Volume per atom and elastic constant C13 of crystals of space group P3m1

Below are volume per atom and elastic constant C13 for 8 crystals of space group P3m1. These are calculated values, obtained with MACE-MPA-0 in MACE.

| crystal | volume per atom (Å³) | C13 (GPa) |
|---|---|---|
| Si2GeSnC2 | 15.79 | 72.98 |
| Ni2CuSn | 13.38 | 87.46 |
| Si2SnC3 | 12.42 | 88.14 |
| Co7SiGe | 11.14 | 129.84 |
| ZrHfAlN3 | 10.99 | 128.45 |
| ZrCrMoN3 | 10.36 | 175.14 |
| Ti2TaWN4 | 10.04 | 181.68 |
| Cr2WMoN4 | 9.29 | 234.82 |

For Si2GeSnC2 the volume per atom is 15.79 Å³, the largest value here. For Cr2WMoN4 it is 9.29 Å³, the smallest value. Crystals with a higher elastic constant C13 mostly have a smaller volume per atom. Compare Co7SiGe with ZrHfAlN3. The elastic constant C13 is 129.84 GPa for Co7SiGe and 128.45 GPa for ZrHfAlN3. The volume per atom is 11.14 Å³ for Co7SiGe and 10.99 Å³ for ZrHfAlN3, so Co7SiGe has the larger volume per atom despite its higher elastic constant C13. Splitting the table, the 3 crystals that contain tin average 13.86 Å³ in volume per atom. The others average 10.36 Å³.